### Computed effective hole masses for crystals of space group I-4m2

For 13 crystals of space group I-4m2, the table lists effective hole masses. These are calculated values, obtained with r2SCAN in VASP 6.6.1. For the geometries, I used structures that had been relaxed with PBEsol beforehand. Unlike the other values, the mean atomic mass does not depend on the calculations, only on the formula.

```json
[
  {"crystal": "AlIn2Sb2P", "hole mass (mₑ)": 0.13, "mean atomic mass (u)": 88.5},
  {"crystal": "Cd2HgSe2S", "hole mass (mₑ)": 0.16, "mean atomic mass (u)": 102.6},
  {"crystal": "Al2GaAsP2", "hole mass (mₑ)": 0.28, "mean atomic mass (u)": 43.4},
  {"crystal": "MgHg2S3", "hole mass (mₑ)": 0.30, "mean atomic mass (u)": 86.9},
  {"crystal": "MgCd4O5", "hole mass (mₑ)": 0.37, "mean atomic mass (u)": 55.4},
  {"crystal": "La3Ti2N3O4", "hole mass (mₑ)": 0.60, "mean atomic mass (u)": 51.5},
  {"crystal": "Mg5TeS4", "hole mass (mₑ)": 0.63, "mean atomic mass (u)": 37.7},
  {"crystal": "ZrHfSi2Se8", "hole mass (mₑ)": 0.87, "mean atomic mass (u)": 79.8},
  {"crystal": "LaV2BiO8", "hole mass (mₑ)": 1.58, "mean atomic mass (u)": 48.1},
  {"crystal": "ZrSi2GeO8", "hole mass (mₑ)": 2.02, "mean atomic mass (u)": 29.0},
  {"crystal": "HfSi2SnO8", "hole mass (mₑ)": 2.23, "mean atomic mass (u)": 40.1},
  {"crystal": "SnSiO4", "hole mass (mₑ)": 2.75, "mean atomic mass (u)": 35.1},
  {"crystal": "YNbO4", "hole mass (mₑ)": 2.86, "mean atomic mass (u)": 41.0}
]
```

The effective hole mass is largest for YNbO4, at 2.86 mₑ, and smallest for AlIn2Sb2P, at 0.13 mₑ. On the whole, crystals with a larger effective hole mass have a lower mean atomic mass, though not without exceptions. There are exceptions, such as ZrHfSi2Se8 compared with Al2GaAsP2. The effective hole mass is larger for ZrHfSi2Se8, at 0.87 mₑ rather than 0.28 mₑ, and yet the mean atomic mass is higher, at 79.8 u rather than 43.4 u. YNbO4 is another exception: its effective hole mass is larger than that of ZrSi2GeO8 (2.86 mₑ against 2.02 mₑ), yet its mean atomic mass is higher (41.0 u against 29.0 u). If you take the 7 crystals that contain oxygen, their mean effective hole mass comes to 1.77 mₑ, against 0.40 mₑ for the remainder.